# Point defects in crystals that contain tantalum: density of states near the Fermi level and distance to the site's neighbours

I calculated the density of states near the Fermi level and distance to the site's neighbours of 6 point defects in crystals that contain tantalum with r2SCAN+D3(BJ), using the unnamed code, and the table lists the results.

```
crystal     crystal structure                     defect  DOS within 0.4 eV of the Fermi level (states/eV per atom)  mean distance to neighbours (Å)
TaIrO4                 Pmn2_1                     25% Sb                                                      0.262                           2.2309
Ta3B4                    Immm  F-doped, cell of 35 atoms                                                      0.248                           2.1524
Ba3TiTa2O9              P-3m1  S-doped, cell of 45 atoms                                                      0.252                           2.3294
TaSe2                P6_3/mmc                    6.25% V                                                      0.421                           2.5649
Ta4SiC3              P6_3/mmc                   16.7% As                                                      0.325                           2.6325
HfTa2C3                I4/mmm  P-doped, cell of 30 atoms                                                      0.292                           2.4052
```

On the whole, the distance to the site's neighbours is larger where the density of states near the Fermi level is higher. The distance to the site's neighbours of TaIrO4 with 25% Sb is smaller than that of S-doped Ba3TiTa2O9 (2.2309 Å against 2.3294 Å), even though TaIrO4 with 25% Sb has the higher density of states near the Fermi level (0.262 states/eV per atom against 0.252 states/eV per atom). I find the highest density of states near the Fermi level for TaSe2 with 6.25% V and the lowest for F-doped Ta3B4, at 0.421 states/eV per atom and 0.248 states/eV per atom respectively.